For each of 13 crystals that contain sulfur, the workflow calculated the density and mean nearest-neighbour distance with PBE, using GPAW 26.7.0. The results are collected in the following table.

| crystal | structure | density (g/cm³) | mean nearest-neighbour distance (Å) |
|---|---|---|---|
| Al5CuS8 | F-43m | 3.0 | 2.3244 |
| CdZnS2 | P-4m2 | 4.4 | 2.4201 |
| Cd2HgSeS2 | P3m1 | 5.7 | 2.5846 |
| Be4Se3S | P-43m | 3.8 | 2.1816 |
| Ge2TeS | P4/mmm | 5.3 | 2.8765 |
| ZnCd3Se3S | Pm | 5.2 | 2.5295 |
| CdHgSeS | R3m | 6.2 | 2.6184 |
| Ge4SeS7 | R3m | 4.0 | 2.4459 |
| KRu2S6 | Fd-3m | 3.5 | 2.4553 |
| AuSbS2 | C2/m | 7.2 | 2.6405 |
| Y3BePS4 | P-43m | 3.6 | 2.3836 |
| Zn4SeS3 | R3m | 4.3 | 2.3671 |
| Cr2CuS4 | C2/m | 4.6 | 2.3213 |

Across the table, crystals with a larger mean nearest-neighbour distance mostly have a higher density as well, although the link is not strict. One exception is KRu2S6 compared with Cr2CuS4. Although the mean nearest-neighbour distance of KRu2S6 is larger, at 2.4553 Å against 2.3213 Å, its density of 3.5 g/cm³ is lower than the 4.6 g/cm³ of Cr2CuS4. The largest mean nearest-neighbour distance in this set belongs to Ge2TeS (2.8765 Å), and the smallest mean nearest-neighbour distance belongs to Be4Se3S (2.1816 Å).